## Results for crystals of three elements: formation energy, density and mean nearest-neighbour distance

Listed below are 11 crystals of three elements with their formation energy, density and mean nearest-neighbour distance. All values were computed with PET-OMat-S using UPET 0.3.1.

```
crystal,structure,formation energy (eV/atom),density (g/cm³),mean nearest-neighbour distance (Å)
AlB3N4,P-43m,-1.010,3.381,1.647
VCu3S4,P-43m,-0.617,3.872,2.252
MgZn5P4,P-42m,-0.099,4.105,2.475
InAlSb2,Pmc2_1,-0.119,4.814,2.741
V2SiGe,Pmc2_1,-0.237,6.040,2.461
NbCrC,P2/m,-0.258,7.211,2.039
MnNi2Ge2,Cmcm,-0.148,7.489,2.402
Nb3CrN4,Imm2,-0.920,7.684,2.165
LuAlN2,P4/mmm,-1.282,8.357,2.243
YTaC2,R-3m,-0.564,9.260,2.314
Ni2CuRu2,C2/m,0.137,10.312,2.515
```

Where the formation energy is higher, the mean nearest-neighbour distance is mostly larger too. Compare NbCrC and VCu3S4. The formation energy is higher for NbCrC (-0.258 eV/atom) than for VCu3S4 (-0.617 eV/atom), while the mean nearest-neighbour distance is smaller for NbCrC (2.039 Å) than for VCu3S4 (2.252 Å). The highest formation energy in the table belongs to Ni2CuRu2 (0.137 eV/atom), the lowest to LuAlN2 (-1.282 eV/atom). Crystals that contain nitrogen, 3 in number, show a mean formation energy of -1.071 eV/atom, while the others show -0.238 eV/atom.